In the table that follows, 9 crystals of two elements are listed together with their formation energy and degree of spin polarisation near the Fermi level, as calculated with PW91 in GPAW.

```
crystal             formation energy (eV/atom)  degree of spin polarisation (%)
MnNi3 (Cu3Au type)                      -0.109                             4.96
FeNi3 (Cu3Au type)                      -0.088                            59.09
TiCu (CsCl type)                        -0.068                             4.03
Ni3Pt (Cu3Au type)                      -0.063                            70.29
CuRh (WC type)                           0.090                            15.65
CoPt (CsCl type)                         0.096                            85.91
CoCu (WC type)                           0.149                            65.16
VPb3 (Pm-3n)                             0.456                            23.60
AgRu (P4/mmm)                            0.639                            11.02
```

When the entries are compared, no systematic connection is found between the formation energy and the degree of spin polarisation near the Fermi level.